Calculated minimum direct gaps for crystals of space group P3m1 that contain arsenic

Calculated values only: minimum direct gaps of 9 crystals of space group P3m1 that contain arsenic, obtained with Quantum ESPRESSO at the PBEsol level. All calculations start from structures relaxed with PBE. No calculation lies behind the mean atomic mass. It is fixed by the composition in the formula.

\begin{tabular}{lrr}
\hline
crystal & mean atomic mass (u) & minimum direct gap (eV) \\
\hline
AlB2AsP2 & 30.9 & 1.449 \\
B3SbAsP & 43.3 & 1.389 \\
Al3Sb2As & 66.6 & 0.291 \\
Al3As2P & 43.6 & 1.911 \\
Al2Ga4As3P3 & 54.2 & 0.743 \\
Al2BAs3 & 48.3 & 0.302 \\
Al4Sb3As & 68.5 & 0.183 \\
Al2In4As3P3 & 69.2 & 0.313 \\
Al2GaAs3 & 58.1 & 0.855 \\
\hline
\end{tabular}

In general, the minimum direct gap falls as the mean atomic mass rises, with a few departures. Al2In4As3P3 and Al3Sb2As go against this: Al2In4As3P3 has the higher mean atomic mass (69.2 u against 66.6 u), yet its minimum direct gap is larger, 0.313 eV against 0.291 eV. Compare Al2GaAs3 with Al2BAs3 as well. The mean atomic mass of Al2GaAs3 is higher (58.1 u vs 48.3 u), while the minimum direct gap of Al2GaAs3 is larger (0.855 eV vs 0.302 eV). Averaged over the 5 crystals that contain phosphorus, the minimum direct gap is 1.161 eV, against 0.408 eV for the rest. The minimum direct gap ranges from 0.183 eV for Al4Sb3As to 1.911 eV for Al3As2P.